All values in this table were calculated with PET-MAD-S 1.6, using UPET. It covers the lattice parameter a, elastic constant C12 and transverse speed of sound of 10 crystals of the CsCl type.

| crystal | a (Å) | C12 (GPa) | transverse speed of sound (km/s) |
|---|---|---|---|
| CaCd | 3.81 | 28 | 2.1 |
| ZrRu | 3.27 | 64 | 2.6 |
| ZrOs | 3.27 | 97 | 2.4 |
| HfOs | 3.25 | 98 | 2.5 |
| ZrNi | 3.19 | 104 | 1.5 |
| TiOs | 3.09 | 115 | 2.7 |
| TaMo | 3.23 | 119 | 2.4 |
| InRh | 3.21 | 124 | 2.1 |
| RuSi | 2.91 | 124 | 3.9 |
| OsSi | 2.93 | 167 | 3.1 |

Crystals with a larger lattice parameter a generally had a lower elastic constant C12. TaMo and ZrNi went against this trend. TaMo had the larger lattice parameter a of the two (3.23 Å against 3.19 Å), yet its elastic constant C12 was higher: 119 GPa against 104 GPa.

The elastic constant C12 showed no steady direction down the group: TiOs 115 GPa, ZrOs 97 GPa, HfOs 98 GPa. Of all entries, OsSi had the highest elastic constant C12 (167 GPa) and CaCd the lowest (28 GPa).